## Effective electron mass, formation energy and volume per atom of crystals that contain nitrogen

Here we have calculated the effective electron mass, formation energy and volume per atom for 6 crystals that contain nitrogen, using PBE+D4 as the method and CP2K 2026.2 as the program, and collected the results in a table.

| crystal | structure | electron mass (mₑ) | formation energy (eV/atom) | volume per atom (Å³) |
|---|---|---|---|---|
| Ba6Bi2PN | P-3m1 | 0.20 | -0.8402 | 38.62 |
| Ba6Bi2PN | P-6m2 | 0.31 | -0.8454 | 38.37 |
| Al4As2PN | I-4 | 0.22 | -0.6392 | 18.23 |
| Al2PN | Pmc2_1 | 0.25 | -0.9045 | 14.62 |
| ZnSiN2 | R3m | 0.27 | -0.6338 | 10.56 |
| B4PN3 | Imm2 | 0.32 | -0.5486 | 10.43 |

Of all the crystals listed, B4PN3 has the largest effective electron mass (0.32 mₑ) and Ba6Bi2PN (P-3m1) the smallest (0.20 mₑ). As a rule of thumb for this table, a larger effective electron mass mostly comes with a smaller volume per atom, even if not every pair of crystals follows it. Not every pair follows the trend, however. Ba6Bi2PN (P-6m2) has a larger effective electron mass than Al2PN, with 0.31 mₑ compared with 0.25 mₑ, but its volume per atom of 38.37 Å³ is larger than the 14.62 Å³ of Al2PN.